For 12 crystals with the Heusler structure, the longitudinal speed of sound, lattice parameter a and elastic constant C11 were computed with PBEsol using VASP 6.6.1, and the results are given in the table.

```
crystal	longitudinal speed of sound (km/s)	a (Å)	C11 (GPa)
Ba2AuP	3.3	7.73	84
YInAg2	3.9	6.88	107
Mg2AgSb	3.9	6.94	91
Mg2AuAs	4.1	6.64	136
LiIn2Rh	4.4	6.43	130
LuRu2Sn	4.8	6.46	264
Ga2IrRu	5.4	6.00	384
TiTaRu2	5.5	6.19	341
RuWMo2	5.7	6.22	395
TiMnRh2	5.9	6.06	281
LiAl2Ru	6.6	5.98	173
NbAlRu2	6.7	6.12	433
```

In most cases, a crystal with a higher longitudinal speed of sound than another also has the higher elastic constant C11 of the two. The tendency does not hold for LiAl2Ru and Ga2IrRu: LiAl2Ru has the higher longitudinal speed of sound of the two, 6.6 km/s against 5.4 km/s, but its elastic constant C11, 173 GPa, is lower than that of Ga2IrRu, 384 GPa.

Of the crystals listed, NbAlRu2 has the highest elastic constant C11, at 433 GPa, and Ba2AuP has the lowest, at 84 GPa. A similar longitudinal speed of sound, 6.6 km/s for LiAl2Ru and 6.7 km/s for NbAlRu2, does not imply a similar elastic constant C11 here, since the values are 173 GPa and 433 GPa.